For 12 crystals that contain magnesium, maximum zone-centre phonon frequency without LO shift and band gap were calculated with r2SCAN in GPAW and are tabulated below.

| crystal | structure | max. phonon at Γ, no LO shift (cm⁻¹) | band gap (eV) |
|---|---|---|---|
| Mg3ZnS4 | Pm-3m | 315.54 | 0.60 |
| MgSiAs2 | P3m1 | 456.06 | 0.00 |
| MgZn2HgSe4 | Pmm2 | 308.69 | 1.23 |
| LiMg2Pt | Heusler | 368.78 | 0.00 |
| KMgBi | P4/nmm | 253.10 | 1.02 |
| MgAl2S4 | spinel | 422.63 | 2.98 |
| Mg3ZnSe4 | Pm-3m | 229.65 | 0.00 |
| MgSiSb2 | P3m1 | 359.94 | 0.00 |
| MgAg | Cmcm | 225.16 | 0.00 |
| Mg3As2 | P-3m1 | 295.58 | 1.42 |
| MgZnSe2 | R-3m | 274.26 | 0.87 |
| Mg6Te5Se | Cmmm | 218.33 | 1.11 |

Maximum zone-centre phonon frequency without LO shift and band gap show no clear relation in this table. The 4 crystals that contain selenium have a mean maximum zone-centre phonon frequency without LO shift of 257.73 cm⁻¹, against 337.10 cm⁻¹ for the rest.